# Calculated defect formation energy, density of states near the Fermi level, maximum shift of a host atom and outward shift of the neighbours of point defects in crystals that contain germanium

The table lists the defect formation energy, density of states near the Fermi level, maximum shift of a host atom and outward shift of the neighbours of 7 point defects in crystals that contain germanium, calculated with PBE in VASP 6.6.1.

| crystal | crystal structure | defect | defect formation energy (eV) | DOS within 0.4 eV of the Fermi level (states/eV per atom) | max. shift of a host atom (Å) | mean outward shift of neighbours (Å) |
|---|---|---|---|---|---|---|
| Si2GeSnC2 | P3m1 | C vacancy (next to 4 Si), cell of 23 atoms | -0.8 | 0.202 | 1.3 | -0.3 |
| Si4GeC3 | P-43m | Si-on-Ge antisite, cell of 32 atoms | -0.4 | 0.101 | 0.0 | 0.0 |
| Si2GeC | R3m | Si-on-Ge antisite, cell of 28 atoms | -0.3 | 0.212 | 0.0 | 0.0 |
| Si5Ge2SnC4 | P3m1 | Si-on-Ge antisite (3-fold site), cell of 36 atoms | -0.3 | 0.161 | 0.0 | 0.0 |
| LaAlGe | I4_1md | Al-on-Ge antisite, cell of 30 atoms | 0.6 | 0.316 | 0.0 | 0.0 |
| Pd6Si2Ge | P-6 | Si-on-Pd antisite (11-fold site), cell of 27 atoms | 1.9 | 0.258 | 0.5 | 0.0 |
| V4GeS8 | F-43m | V vacancy, cell of 25 atoms | 2.9 | 0.365 | 0.1 | 0.0 |

Crystals with a higher density of states near the Fermi level tend to have a higher defect formation energy as well. An exception is the C vacancy in Si2GeSnC2. With a higher density of states near the Fermi level than the Si-on-Ge antisite in Si4GeC3 (0.202 states/eV per atom and 0.101 states/eV per atom), it has the lower defect formation energy (-0.8 eV and -0.4 eV).

For the 4 entries that contain carbon, the mean density of states near the Fermi level comes to 0.169 states/eV per atom. For the rest it is 0.313 states/eV per atom. The V vacancy in V4GeS8 shows the highest density of states near the Fermi level of the set, 0.365 states/eV per atom, and the Si-on-Ge antisite in Si4GeC3 the lowest, 0.101 states/eV per atom. All defects are taken as neutral, and their energies are for atoms exchanged with the pure elements.